# Properties of crystals that contain oxygen: density and effective electron mass

Calculations with LDA in the unnamed plane-wave code supplied the density and effective electron mass shown below for 14 crystals that contain oxygen. The column of mean atomic mass is fixed by the formula of each crystal and is not a computed result.

| crystal | structure | mean atomic mass (u) | density (g/cm³) | electron mass (mₑ) |
|---|---|---|---|---|
| LaBiTe2O | P4/nmm | 123.82 | 7.4 | 0.21 |
| LuTa2InO8 | P2 | 64.97 | 9.1 | 2.02 |
| HfCd2SnO6 | C2/m | 61.80 | 8.5 | 0.26 |
| WSnO5 | I4mm | 54.65 | 5.0 | 1.34 |
| ZrHf2GeO8 | C2 | 54.07 | 8.5 | 0.75 |
| ScAgO2 | P3m1 | 46.21 | 5.4 | 0.42 |
| SrCaSn2O6 | I-42m | 46.11 | 6.1 | 0.31 |
| NbInO4 | Cmmm | 45.29 | 6.3 | 0.67 |
| ScInO3 | P6_3/mmc | 41.55 | 5.6 | 0.35 |
| LuYAl2O6 | I-42m | 41.38 | 7.2 | 0.66 |
| SnSiO4 | Cmmm | 35.13 | 6.0 | 0.30 |
| YScV2O8 | I-4 | 30.31 | 4.7 | 2.01 |
| AlGaO3 | R3c | 28.94 | 5.4 | 0.36 |
| MgZrAl2O6 | R32 | 26.55 | 4.8 | 0.65 |

The values give no sign of a systematic link between the density and the effective electron mass. The effective electron mass is largest for LuTa2InO8 and smallest for LaBiTe2O, the two values being 2.02 mₑ and 0.21 mₑ. LDA usually gives volumes slightly smaller than measured, and so densities slightly too high.